Computed density of states near the Fermi level, density and volume per atom of crystals that contain titanium

Calculated density of states near the Fermi level, density and volume per atom for 11 crystals that contain titanium are given in the table. The calculations used LDA as implemented in GPAW 26.7.0. For clarity, the mean atomic mass is derived from the formula and is not a calculated result.

```
crystal      structure  DOS within 0.2 eV of the Fermi level (states/eV per atom)  density (g/cm³)  mean atomic mass (u)  volume per atom (Å³)
Ti2NiMo        Heusler                                                        0.5             7.63                  62.6                13.630
TiNbSi4           Amm2                                                        0.4             5.00                  42.2                14.024
TiCoSi4           Amm2                                                        0.5             4.85                  36.5                12.511
Ti2TaRu3        P4/mmm                                                        0.5            11.29                  96.6                14.217
TiO               C2/m                                                        0.4             5.20                  31.9                10.198
Ti3Co3Si2Ge        P-6                                                        0.8             6.64                  49.9                12.482
ZrTiSi4           Amm2                                                        0.2             4.69                  41.9                14.851
ZrTi3Si4          Pmm2                                                        0.5             4.85                  43.4                14.873
HfTiW2Si4         Pmm2                                                        0.4             9.80                  88.3                14.964
Ti2Nb3N5         P-6m2                                                        0.5             7.41                  44.4                 9.967
TiWSi4            C2/m                                                        0.3             7.11                  57.3                13.398
```

ZrTiSi4 shows the lowest density (4.69 g/cm³), and Ti2TaRu3 the highest (11.29 g/cm³). There is a general tendency for the mean atomic mass to be higher in crystals whose density is higher, with some departures. One departure from the trend: TiO has a higher density than ZrTi3Si4 (5.20 g/cm³ versus 4.85 g/cm³), while its mean atomic mass is lower (31.9 u versus 43.4 u). Since density is the mean atomic mass divided by the volume per atom, ZrTi3Si4 can be less dense than TiO while having heavier atoms. This is the case here because each atom of ZrTi3Si4 occupies more volume, 14.873 Å³ compared with 10.198 Å³.